Crystals that contain zinc and their shear modulus, transverse speed of sound and formation energy

Let's start with the table. It has 7 crystals that contain zinc, and the shear modulus, transverse speed of sound and formation energy for each come from calculations with MACE-MPA-0 in MACE.

| crystal | structure | shear modulus (GPa) | transverse speed of sound (km/s) | formation energy (eV/atom) |
|---|---|---|---|---|
| Zn3Al6In | P1 | 11.7 | 1.61 | 0.08 |
| MgZnCd2Hg2Te6 | C2 | 13.8 | 1.54 | -0.45 |
| HfZnCu2Se4 | I-42m | 14.8 | 1.56 | -0.61 |
| Zn2CdTeS2 | Imm2 | 18.2 | 1.94 | -0.61 |
| MgZn2SnO4 | Pm | 19.2 | 1.97 | -1.69 |
| MgZn4O5 | R3m | 43.2 | 2.97 | -1.80 |
| Mg2Zn3CdO6 | Pmmm | 63.0 | 3.28 | -1.81 |

For transverse speed of sound, the two ends are Mg2Zn3CdO6 at 3.28 km/s and MgZnCd2Hg2Te6 at 1.54 km/s. A crystal with a higher transverse speed of sound here usually also has a higher shear modulus, though it isn't a strict rule. Not every crystal fits, though. Zn3Al6In has a transverse speed of sound of 1.61 km/s against 1.54 km/s for MgZnCd2Hg2Te6, but its shear modulus, at 11.7 GPa, is lower than the 13.8 GPa of MgZnCd2Hg2Te6. For the transverse speed of sound, the 3 crystals that contain oxygen give a mean of 2.74 km/s, and all the others a mean of 1.66 km/s.